The band gaps in this table belong to 6 crystals of space group R32 and result from calculations with WC in FLEUR MaX-R8.1. The crystal structures were relaxed with PBEsol before these calculations. The formula alone fixes the mean atomic mass, so this column does not come from the calculations.

```
crystal      mean atomic mass (u)  band gap (eV)
Ba2SrPt3Sb3                 145.9           0.00
Fe2Pt                       102.3           0.00
Au5Sb                       184.4           0.00
ZnSnO3                       46.4           1.13
LuYAl2O6                     41.4           5.32
CdSnO3                       55.8           0.48
```

Sort the table by band gap, and the mean atomic mass mostly decreases along it. The 3 crystals that contain oxygen have a mean band gap of 2.31 eV. The others average 0.00 eV.